Calculations with RPBE+D3, carried out in GPAW 26.7.0, yielded the minimum direct gap and mean nearest-neighbour distance of the 11 crystals that contain gallium shown in the table. The mean atomic mass follows from the composition and is therefore not a calculated result.

<table>
<tr><th>crystal</th><th>structure</th><th>minimum direct gap (eV)</th><th>mean atomic mass (u)</th><th>mean nearest-neighbour distance (Å)</th></tr>
<tr><td>GaTlTeSe</td><td>R3m</td><td>0.218</td><td>120.2</td><td>2.6774</td></tr>
<tr><td>GaInTeSe</td><td>R3m</td><td>0.405</td><td>97.8</td><td>2.6560</td></tr>
<tr><td>Ga4TeSe2S</td><td>P3m1</td><td>0.681</td><td>74.6</td><td>2.4870</td></tr>
<tr><td>GaSe</td><td>P6_3mc</td><td>0.784</td><td>74.3</td><td>2.4764</td></tr>
<tr><td>Ga3As2P</td><td>Imm2</td><td>0.757</td><td>65.0</td><td>2.4247</td></tr>
<tr><td>GaInS2</td><td>P6_3mc</td><td>0.926</td><td>62.2</td><td>2.4635</td></tr>
<tr><td>GaInP2</td><td>R3m</td><td>0.694</td><td>61.6</td><td>2.4361</td></tr>
<tr><td>GaP</td><td>wurtzite</td><td>1.400</td><td>50.3</td><td>2.3899</td></tr>
<tr><td>AlGa2P3</td><td>Imm2</td><td>2.110</td><td>43.2</td><td>2.3786</td></tr>
<tr><td>AlGa2BP4</td><td>Pm</td><td>0.831</td><td>37.6</td><td>2.1895</td></tr>
<tr><td>GaBPN</td><td>P-6m2</td><td>0.560</td><td>31.4</td><td>1.8769</td></tr>
</table>

With 2.6774 Å, the mean nearest-neighbour distance of GaTlTeSe is the largest in the table. That of GaBPN, 1.8769 Å, is the smallest. As a rule, crystals whose mean nearest-neighbour distance is larger also have a higher mean atomic mass. An exception is formed by GaInS2 and Ga3As2P: GaInS2 has the larger mean nearest-neighbour distance (2.4635 Å against 2.4247 Å), yet its mean atomic mass is lower (62.2 u against 65.0 u).